This table gathers the elastic constant C44 and band gap of 11 crystals of three elements, all computed at the PBEsol level with GPAW.

```
crystal                    C44 (GPa)  band gap (eV)
CaMnF6 (Fm-3m)                  10.0            2.4
Cs2NiF6 (Fm-3m)                  6.3            1.7
TiTaAl2 (P4/mmm)               121.6            0.0
ZnNi2Pb (Heusler)               29.5            0.0
TiAlRu2 (Heusler)              102.7            0.0
Lu3InP (Pm-3m)                  27.8            0.0
Ga2NiPt (P4/mmm)                54.5            0.0
ScCo3C (Pm-3m)                  87.8            0.0
NiSiGe (half-Heusler)           50.7            0.0
BaGeO3 (cubic perovskite)      150.5            0.0
CaCuO2 (P4/mmm)                 37.8            0.0
```

Broadly speaking, elastic constant C44 and band gap move in opposite directions in this table. One departure from the rule concerns CaMnF6 and Cs2NiF6. Although CaMnF6 has the higher elastic constant C44 (10.0 GPa, compared with 6.3 GPa), its band gap of 2.4 eV is larger than the 1.7 eV of Cs2NiF6. The spread in elastic constant C44 is bounded by Cs2NiF6, at 6.3 GPa, and BaGeO3, at 150.5 GPa. A mean elastic constant C44 of 35.2 GPa is found for the 4 entries that contain nickel, compared with 76.9 GPa for the rest.